Calculated electron affinity, mean nearest-neighbour distance and surface energy for films that contain zinc

The following table covers 12 films that contain zinc and gives their electron affinity, mean nearest-neighbour distance and surface energy as calculated with PBEsol in Quantum ESPRESSO 7.5.

| crystal | crystal structure | film | electron affinity (eV) | mean nearest-neighbour distance (Å) | surface energy (J/m²) |
|---|---|---|---|---|---|
| Zn2CdO3(110) | I4/mmm | 6.7 Å | 4.66 | 2.11 | 0.545 |
| ZnTl2GeSe4(100) | I-42m | 11.9 Å | 4.95 | 2.60 | 0.199 |
| ZnCdF4(010) | Cmmm | 14.0 Å | 5.47 | 2.07 | 0.419 |
| ZnSe(10-10) | wurtzite | 3.5 Å | 3.43 | 2.37 | 0.314 |
| ZnCd4Se2S3(100) | Imm2 | 8.2 Å | 4.26 | 2.43 | 0.363 |
| Zn3CdHgS5(11-20) | R3m | 5.9 Å | 4.10 | 2.31 | 0.401 |
| ZnCd3Se4(11-20) | P3m1 | 8.4 Å | 4.20 | 2.52 | 0.276 |
| ZnSiN2(010) | Pna2_1 | 9.4 Å | 3.60 | 1.78 | 2.181 |
| MgZn2CdO4(010) | Amm2 | 7.9 Å | 5.56 | 1.91 | 2.436 |
| ZnHgO2(11-20) | P3m1 | 6.7 Å | 4.98 | 1.93 | 0.370 |
| MgZnTe2(11-20) | R3m | 11.0 Å | 3.54 | 2.65 | 0.329 |
| ZnO(001) | rock salt | 10.7 Å | 4.37 | 2.12 | 0.754 |

MgZn2CdO4(010) has the highest surface energy in the table, at 2.436 J/m², and ZnTl2GeSe4(100) the lowest, at 0.199 J/m². In general, where the surface energy is higher, the mean nearest-neighbour distance is smaller. The trend fails for ZnO(001) against ZnHgO2(11-20): ZnO(001) leads in surface energy (0.754 J/m² against 0.370 J/m²), but its mean nearest-neighbour distance is larger (2.12 Å against 1.93 Å). The tendency also fails for MgZnTe2(11-20) relative to ZnCd3Se4(11-20). The surface energy of MgZnTe2(11-20) is higher, at 0.329 J/m² against 0.276 J/m², but its mean nearest-neighbour distance is larger, at 2.65 Å against 2.52 Å.